### Results for crystals that contain molybdenum: volume per atom, density and formation energy

Calculations with PBE in VASP gave the volume per atom, density and formation energy of 12 crystals that contain molybdenum. These values are collected in the table. The mean atomic mass was worked out from the formula. The calculations did not produce it.

| crystal | structure | mean atomic mass (u) | volume per atom (Å³) | density (g/cm³) | formation energy (eV/atom) |
|---|---|---|---|---|---|
| Rh6WMo | P-6m2 | 112.2 | 14.320 | 13.0 | −0.270 |
| Ta2NbCo8Mo | P3m1 | 85.2 | 12.544 | 11.3 | −0.147 |
| Nb2WMo2 | C2/m | 112.3 | 16.710 | 11.2 | −0.059 |
| TaMoAs2 | P2_1/m | 106.7 | 17.235 | 10.3 | −0.344 |
| Nb2V2WMo | C2/m | 94.6 | 16.344 | 9.6 | −0.062 |
| Ti2TaNbMo4 | P2_1/m | 94.2 | 16.426 | 9.5 | −0.074 |
| TiNiMo2Ge8 | Pm | 73.3 | 16.278 | 7.5 | −0.142 |
| Ti2CrMo3N6 | P-31m | 43.3 | 9.630 | 7.5 | −0.835 |
| Zr4Mo2CN | P-3m1 | 72.9 | 16.265 | 7.4 | −0.440 |
| VWMo2Si8 | I-4m2 | 54.3 | 13.435 | 6.7 | −0.436 |
| NbVMoSi6 | P2 | 45.4 | 13.723 | 5.5 | −0.488 |
| WMoS6 | Pmma | 59.0 | 32.845 | 3.0 | −0.091 |

WMoS6 has the largest volume per atom in the table, at 32.845 Å³. Ti2CrMo3N6 has the smallest, at 9.630 Å³. The volume per atom tends to follow the formation energy. It is mostly larger where the formation energy is higher. Check Ta2NbCo8Mo and Zr4Mo2CN for yourself. Ta2NbCo8Mo has the higher formation energy (−0.147 eV/atom, against −0.440 eV/atom for Zr4Mo2CN), yet its volume per atom (12.544 Å³) is smaller than that of Zr4Mo2CN (16.265 Å³). Another counterexample is Nb2V2WMo compared with TaMoAs2. Nb2V2WMo has the higher formation energy (−0.062 eV/atom vs. −0.344 eV/atom). Its volume per atom is smaller (16.344 Å³ vs. 17.235 Å³).